## Table of crystals that contain sulfur with their minimum direct gaps

I calculated the minimum direct gaps for 15 crystals that contain sulfur with B1WC, using VASP 6.6.1, and put the results in the table below. Structural relaxation was done separately, with r2SCAN, before any of these values were calculated. Mean atomic mass is just worked out from the formula, so it isn't a computed result like the other columns.

```
crystal     structure  mean atomic mass (u)  minimum direct gap (eV)
Ag4SiGeS6          P1                  60.4                     1.93
TlAgS            Pnma                 114.8                     1.16
LiCSN             R3m                  16.3                     6.08
Cu2HgSiS4      Pmn2_1                  60.5                     1.60
TiSnS4            I-4                  49.1                     2.28
Li2BeSnS4         I-4                  33.7                     3.61
CuCSN             R3m                  30.4                     3.70
AgCSN             R3m                  41.5                     3.77
AlGa2Ag3S6       P31c                  56.9                     2.31
BeAg2SnS4         I-4                  59.0                     2.00
Na2BeSnS4         I-4                  37.7                     3.42
SnS              Pnma                  75.4                     1.85
AuCSN             R3m                  63.8                     2.71
Ga2TeSeS           Cc                  75.6                     2.84
HfSnS4            I-4                  70.9                     2.72
```

Going up in minimum direct gap, the mean atomic mass mostly goes down: a larger minimum direct gap tends to come with a lower mean atomic mass. Ga2TeSeS doesn't fit that tendency. Its minimum direct gap is larger than that of Ag4SiGeS6 (2.84 eV against 1.93 eV), yet its mean atomic mass is higher (75.6 u against 60.4 u). Likewise for HfSnS4 and BeAg2SnS4, the minimum direct gap is larger for HfSnS4 (2.72 eV, compared with 2.00 eV for BeAg2SnS4), and still the mean atomic mass of HfSnS4 is higher (70.9 u, compared with 59.0 u). Taking the 4 crystals that contain carbon as one group, their mean minimum direct gap is 4.07 eV, while the other crystals average 2.34 eV.

These results don't settle whether all of the crystals can be made. Some are known only from calculations.